### Crystals of space group Pmmm: product of resistivity and mean free path, transverse speed of sound and lattice parameter b

The product of resistivity and mean free path, transverse speed of sound and lattice parameter b of 6 crystals of space group Pmmm were calculated with VASP 6.6.1 at the PBE level and are collected in the table.

```
crystal,resistivity × mean free path (×10⁻¹⁶ Ω m²),transverse speed of sound (km/s),b (Å)
NiPtW2,9.569,2.34,4.009
Ta2AlCu,12.182,2.41,4.020
CoNiPt2,6.441,2.57,3.678
NiIrW2,9.470,2.73,3.904
CoNiW2,9.310,2.81,3.732
Ti2AlCu,9.076,3.24,3.914
```

Of these crystals, Ta2AlCu has the largest product of resistivity and mean free path, at 12.182 ×10⁻¹⁶ Ω m², whilst CoNiPt2 has the smallest product of resistivity and mean free path, at 6.441 ×10⁻¹⁶ Ω m². In most cases a crystal with a larger lattice parameter b also has a larger product of resistivity and mean free path. Compare Ti2AlCu and NiIrW2: 3.914 Å against 3.904 Å for the lattice parameter b, but 9.076 ×10⁻¹⁶ Ω m² against 9.470 ×10⁻¹⁶ Ω m² for the product of resistivity and mean free path, so the product of resistivity and mean free path of Ti2AlCu is smaller despite its larger lattice parameter b. For NiPtW2 and Ta2AlCu the lattice parameter b is almost equal (4.009 Å, 4.020 Å), whereas the product of resistivity and mean free path is 9.569 ×10⁻¹⁶ Ω m² for one and 12.182 ×10⁻¹⁶ Ω m² for the other.